For 7 crystals that contain cobalt, the longitudinal speed of sound, bulk modulus, density and volume per atom were calculated with MACE-MPA-0, using MACE. The results are given in the table below.

```json
[
  {"crystal": "Ta4Co2WMo", "structure": "P4/mmm", "longitudinal speed of sound (km/s)": 4.9, "bulk modulus (GPa)": 246.95, "density (g/cm³)": 14.9, "volume per atom (Å³)": 15.618},
  {"crystal": "ErCo4Si", "structure": "P-6m2", "longitudinal speed of sound (km/s)": 5.2, "bulk modulus (GPa)": 158.51, "density (g/cm³)": 8.7, "volume per atom (Å³)": 13.639},
  {"crystal": "Al7CoCu4Ir4", "structure": "Cmm2", "longitudinal speed of sound (km/s)": 5.3, "bulk modulus (GPa)": 180.19, "density (g/cm³)": 9.8, "volume per atom (Å³)": 13.471},
  {"crystal": "Al7Co2Ni2Cu4", "structure": "P3m1", "longitudinal speed of sound (km/s)": 5.9, "bulk modulus (GPa)": 121.24, "density (g/cm³)": 5.3, "volume per atom (Å³)": 14.104},
  {"crystal": "Co2B", "structure": "antifluorite", "longitudinal speed of sound (km/s)": 6.0, "bulk modulus (GPa)": 212.57, "density (g/cm³)": 7.5, "volume per atom (Å³)": 9.456},
  {"crystal": "Co3NiSi2", "structure": "Pm", "longitudinal speed of sound (km/s)": 6.8, "bulk modulus (GPa)": 224.60, "density (g/cm³)": 7.6, "volume per atom (Å³)": 10.664},
  {"crystal": "Co3Ni2Si10", "structure": "Immm", "longitudinal speed of sound (km/s)": 7.5, "bulk modulus (GPa)": 188.23, "density (g/cm³)": 4.9, "volume per atom (Å³)": 13.100}
]
```

As a general tendency, the longitudinal speed of sound is lower where the density is higher. The tendency does not hold for every pair. For Co3NiSi2, the density is higher than for Al7Co2Ni2Cu4 (7.6 g/cm³ and 5.3 g/cm³), but the longitudinal speed of sound is higher (6.8 km/s and 5.9 km/s). The longitudinal speed of sound is highest for Co3Ni2Si10, at 7.5 km/s, and lowest for Ta4Co2WMo, at 4.9 km/s. The 3 crystals that contain nickel have a mean longitudinal speed of sound of 6.7 km/s, while the others have a mean of 5.3 km/s.

Whether all of these crystals can actually be made is not settled by calculations of this kind, and some exist only on paper.